The electron affinity and ionisation energy of 9 films that contain arsenic were computed with PBEsol+D3(BJ) in SIESTA 5.4.2. The table collects the results. All structures were first relaxed with PBEsol.

\begin{tabular}{lrrrr}
\hline
crystal & crystal structure & film & electron affinity (eV) & ionisation energy (eV) \\
\hline
Al3SbAs2(100) & Imm2 & 6.2 Å & 5.008 & 5.103 \\
Al3GaInAs5(100) & Imm2 & 6.1 Å & 4.950 & 4.982 \\
Ga3As2P(100) & Pmn2\_1 & 5.9 Å & 4.837 & 5.073 \\
In5As2P3(11-20) & R3m & 6.3 Å & 4.558 & 5.059 \\
AlIn4As5(11-20) & R3m & 8.5 Å & 3.863 & 5.007 \\
Al2GaIn2As5(11-20) & R3m & 4.1 Å & 3.543 & 5.286 \\
In5Sb3AsP(11-20) & R3m & 4.5 Å & 3.530 & 4.931 \\
K4ZnAs2(11-20) & R-3m & 8.5 Å & 2.015 & 2.312 \\
KSr2AsI2(11-20) & P-6m2 & 6.7 Å & 1.760 & 2.068 \\
\hline
\end{tabular}

There is a tendency for the ionisation energy to increase with the electron affinity. The tendency does not hold for Al3GaInAs5(100) and Al2GaIn2As5(11-20). Although the electron affinity of Al3GaInAs5(100) is larger (4.950 eV against 3.543 eV), its ionisation energy is lower (4.982 eV against 5.286 eV). Averaged over the 5 crystals that contain indium, the ionisation energy is 5.053 eV. The other crystals average 3.639 eV.